Calculated transverse speed of sound and shear modulus of crystals of space group Immm

For 8 crystals of space group Immm we tabulate the transverse speed of sound and shear modulus. These are computed results, obtained with PBEsol using VASP 6.6.1.

| crystal | transverse speed of sound (km/s) | shear modulus (GPa) |
|---|---|---|
| KNi2Sb2P2 | 2.2 | 24 |
| InTe | 1.9 | 25 |
| NbPd2 | 2.8 | 88 |
| W3SnO8 | 3.1 | 91 |
| Y2Sc3N5 | 5.3 | 142 |
| Pt2W | 2.7 | 158 |
| ZrTi2C3 | 5.5 | 172 |
| CoW2B2 | 3.9 | 226 |

The shear modulus ranges from 24 GPa for KNi2Sb2P2 up to 226 GPa for CoW2B2. The shear modulus and the transverse speed of sound tend to rise together: a higher shear modulus mostly goes with a higher transverse speed of sound. One case running against this is Pt2W, whose shear modulus (158 GPa) exceeds that of W3SnO8 (91 GPa) while its transverse speed of sound (2.7 km/s) is lower than that of W3SnO8 (3.1 km/s).